Density of states near the Fermi level and mean nearest-neighbour distance of crystals that contain tantalum: calculated values

Below, 18 crystals that contain tantalum are listed together with their density of states near the Fermi level and mean nearest-neighbour distance, which were obtained from PBEsol calculations in GPAW 26.7.0.

| crystal | structure | DOS within 0.2 eV of the Fermi level (states/eV per atom) | mean nearest-neighbour distance (Å) |
|---|---|---|---|
| TaAu | P4/mmm | 0.68 | 2.8787 |
| TiTa3 | R-3m | 1.57 | 2.8230 |
| Ta2Mo | CdI2 type | 0.95 | 2.7570 |
| TaNb3W4 | Cmmm | 0.67 | 2.7346 |
| Sc2Ta2Al3 | P6/mmm | 0.58 | 2.7026 |
| TaMo5 | P2/m | 0.50 | 2.7002 |
| TaPbSe2 | P-6m2 | 0.41 | 2.6891 |
| Ta3Ga | Pm-3n | 1.40 | 2.6465 |
| ScTaAl2 | Pmn2_1 | 0.63 | 2.6374 |
| TaAlAs | C2 | 0.48 | 2.6260 |
| Ta3Nb3Al2 | Pmm2 | 1.37 | 2.6120 |
| TaSe4 | P4/mcc | 0.25 | 2.5655 |
| TaAs | P6_3/mmc | 0.53 | 2.5302 |
| Zr2TiTaSi4 | Pm | 0.43 | 2.5290 |
| ZrTa2C3 | P-3m1 | 0.29 | 2.2404 |
| TaNb4C2N3 | P-6m2 | 0.43 | 2.2084 |
| Ta4WC5 | Immm | 0.37 | 2.2049 |
| Ca2TaSnO6 | P4/mmm | 0.43 | 2.1673 |

For TiTa3 a density of states near the Fermi level of 1.57 states/eV per atom was obtained, the highest in the set, and for TaSe4 one of 0.25 states/eV per atom, the lowest. Where the mean nearest-neighbour distance is larger, the density of states near the Fermi level is mostly higher too. An exception is found in TaPbSe2 and TaAs: the mean nearest-neighbour distance of TaPbSe2 is larger (2.6891 Å against 2.5302 Å), yet its density of states near the Fermi level is lower (0.41 states/eV per atom against 0.53 states/eV per atom). For ScTaAl2 and Ta3Nb3Al2, the mean nearest-neighbour distances of 2.6374 Å and 2.6120 Å are close, whereas the densities of states near the Fermi level, 0.63 states/eV per atom and 1.37 states/eV per atom, are not. The 3 crystals that contain carbon have a mean density of states near the Fermi level of 0.36 states/eV per atom. For the others, the mean is 0.73 states/eV per atom.